**Films that contain tellurium: ionisation energy, band gap and electron affinity**

The data cover 6 films that contain tellurium. For each one the table gives the ionisation energy, band gap and electron affinity. We calculated them with PW91, using GPAW. Structure relaxation was done with r2SCAN prior to the calculations listed here.

```
crystal            crystal structure                    film  ionisation energy (eV)  band gap (eV)  electron affinity (eV)
ZrGeTe4(110)                  Cmc2_1                  11.6 Å                    4.58           0.46                    4.12
Tl2CdGeTe4(100)                I-42m                   4.2 Å                    4.94           0.60                    4.34
GeSn2Te2Se(11-20)               P3m1                   8.5 Å                    4.80           0.79                    4.01
BaTeS2(100)                  P-42_1m                  14.4 Å                    5.30           1.23                    4.07
ZnBeHgTe3(010)                    Cm                   8.5 Å                    5.23           1.60                    3.63
Mg2TeSe(11-20)                     –  8 Å, Te at the surface                    6.15           2.70                    3.45
```

Tl2CdGeTe4(100) has the largest electron affinity in the table, 4.34 eV. Mg2TeSe(11-20) has the smallest electron affinity, 3.45 eV. Sorting by band gap roughly reverses the order by electron affinity. Crystals with a larger band gap mostly have a smaller electron affinity.

The trend does not hold for Tl2CdGeTe4(100) and ZrGeTe4(110). Band gap: 0.60 eV for Tl2CdGeTe4(100), 0.46 eV for ZrGeTe4(110). Electron affinity: 4.34 eV for Tl2CdGeTe4(100), 4.12 eV for ZrGeTe4(110). So Tl2CdGeTe4(100) has the larger band gap, but its electron affinity is larger. Mean electron affinity: 4.16 eV for the 3 crystals that contain germanium, 3.72 eV for the others.